The table below lists the band gap, transverse speed of sound and shear modulus of 8 crystals of space group Pm, all calculated with PBEsol in the unnamed plane-wave code.

| crystal | band gap (eV) | transverse speed of sound (km/s) | shear modulus (GPa) |
|---|---|---|---|
| SiC3N4 | 1.30 | 7.7 | 197.38 |
| Si3CN4 | 0.79 | 5.8 | 98.92 |
| Si2GeN4 | 3.61 | 5.1 | 102.89 |
| AlGa5As3P3 | 1.13 | 3.2 | 46.88 |
| AlGa5As3PN2 | 0.00 | 3.0 | 46.70 |
| Zr2HfSi3N8 | 2.00 | 2.8 | 39.40 |
| Ca4Cl5F3 | 4.76 | 2.2 | 13.56 |
| Bi3Sb | 0.00 | 1.4 | 17.29 |

The highest transverse speed of sound in the table was found for SiC3N4, at 7.7 km/s. The lowest transverse speed of sound was that of Bi3Sb, at 1.4 km/s. In most cases, a crystal with a higher shear modulus also showed a higher transverse speed of sound.

Si2GeN4 and Si3CN4 were one exception. Although Si2GeN4 had the higher shear modulus (102.89 GPa, against 98.92 GPa for Si3CN4), its transverse speed of sound of 5.1 km/s was lower than the 5.8 km/s of Si3CN4. Averaged over the 4 crystals that contain silicon, the transverse speed of sound was 5.3 km/s, against 2.5 km/s for the rest. PBEsol usually underestimates band gaps compared with measurement.